None of the values below were measured. The lattice parameter a and density of these 6 crystals of space group P2_13 were calculated with rSCAN in VASP. No calculation was needed for the mean atomic mass, which the formula determines.

```
crystal,mean atomic mass (u),a (Å),density (g/cm³)
CoSi,44,4.3867,6.85
NiAsSe,71,5.8395,7.09
IrSi,110,4.7417,13.73
AlPt,111,4.8778,12.71
PdBiSe,131,6.4973,9.55
PtBiSe,161,6.5083,11.64
```

Looking at lattice parameter a alone, PtBiSe leads with 6.5083 Å, and CoSi trails with 4.3867 Å. Where the mean atomic mass is higher, the lattice parameter a is mostly larger too. IrSi and NiAsSe go against this tendency. IrSi has the higher mean atomic mass (110 u against 71 u), yet its lattice parameter a is smaller than that of NiAsSe: 4.7417 Å compared with 5.8395 Å. For lattice parameter a, the 3 crystals that contain selenium average 6.2817 Å, against 4.6687 Å for the others.